Product of resistivity and mean free path and Drude plasma energy for a set of crystals that contain lithium

For 12 crystals that contain lithium, I calculated the product of resistivity and mean free path and Drude plasma energy with PBE in VASP. The results are in the table below. The column for mean atomic mass requires no calculation, since it follows from the formula.

| crystal | resistivity × mean free path (×10⁻¹⁶ Ω m²) | Drude plasma energy (eV) | mean atomic mass (u) |
|---|---|---|---|
| LiAs (P4/mmm) | 8.68 | 9.191 | 40.93 |
| LiPb (CsCl type) | 8.60 | 9.040 | 107.07 |
| Li2MgAg3 (P-3m1) | 9.83 | 7.277 | 60.30 |
| Li2GaPt (F-43m) | 8.81 | 7.231 | 69.67 |
| LiAg (I4_1/amd) | 10.80 | 6.654 | 57.41 |
| Li2AuGe (F-43m) | 11.27 | 6.577 | 70.87 |
| Li2Ga (P6_3/mmc) | 10.36 | 6.481 | 27.87 |
| Li2AgPb (F-43m) | 13.25 | 6.118 | 82.24 |
| LiZnPd2 (Heusler) | 13.99 | 6.107 | 71.29 |
| Li3In2 (R-3m) | 17.02 | 5.342 | 50.09 |
| LiMg2Tl (Heusler) | 17.91 | 4.850 | 64.98 |
| LiMg2Ga (Heusler) | 18.62 | 4.450 | 31.32 |

- In the table, LiMg2Ga has the largest product of resistivity and mean free path and LiPb the smallest product of resistivity and mean free path, with values of 18.62 ×10⁻¹⁶ Ω m² and 8.60 ×10⁻¹⁶ Ω m² respectively.
- Crystals with a larger product of resistivity and mean free path tend, on the whole, to have a lower Drude plasma energy.
- This does not hold for LiAs and LiPb. The product of resistivity and mean free path of LiAs is larger, at 8.68 ×10⁻¹⁶ Ω m² against 8.60 ×10⁻¹⁶ Ω m², but its Drude plasma energy is higher, at 9.191 eV against 9.040 eV.
- The 3 crystals that contain magnesium have a mean product of resistivity and mean free path of 15.45 ×10⁻¹⁶ Ω m², the others one of 11.42 ×10⁻¹⁶ Ω m².